## Density of states near the Fermi level and Fermi velocity for a set of crystals that contain silicon

Calculations with PBE+D3(BJ) in CP2K were carried out for 6 crystals that contain silicon. The table gives the resulting density of states near the Fermi level and Fermi velocity. Prior to these calculations, all structures had been relaxed using PBE. The mean atomic mass is derived from the formula alone and does not come from the calculations.

| crystal | structure | DOS within 0.2 eV of the Fermi level (states/eV per atom) | mean Fermi velocity (×10⁵ m/s) | mean atomic mass (u) |
|---|---|---|---|---|
| BaSi2 | P6/mmm | 0.58 | 5.42 | 64.5 |
| BaSi2 | I4/mmm | 0.38 | 8.70 | 64.5 |
| ZnSiSbAs | R3m | 0.33 | 4.37 | 72.5 |
| BaSi2 | CdI2 type | 0.28 | 5.88 | 64.5 |
| Si2GeC | P3m1 | 0.21 | 4.98 | 35.2 |
| Si3C | P3m1 | 0.20 | 4.93 | 24.1 |

Crystals with a higher mean atomic mass tend to have a higher density of states near the Fermi level as well. ZnSiSbAs and BaSi2 (P6/mmm) run against this tendency. ZnSiSbAs has the higher mean atomic mass of the two (72.5 u against 64.5 u), yet its density of states near the Fermi level is lower (0.33 states/eV per atom against 0.58 states/eV per atom). The density of states near the Fermi level ranges from 0.20 states/eV per atom for Si3C to 0.58 states/eV per atom for BaSi2 (P6/mmm). The mean density of states near the Fermi level is 0.41 states/eV per atom among the 3 crystals that contain barium and 0.25 states/eV per atom among those that do not.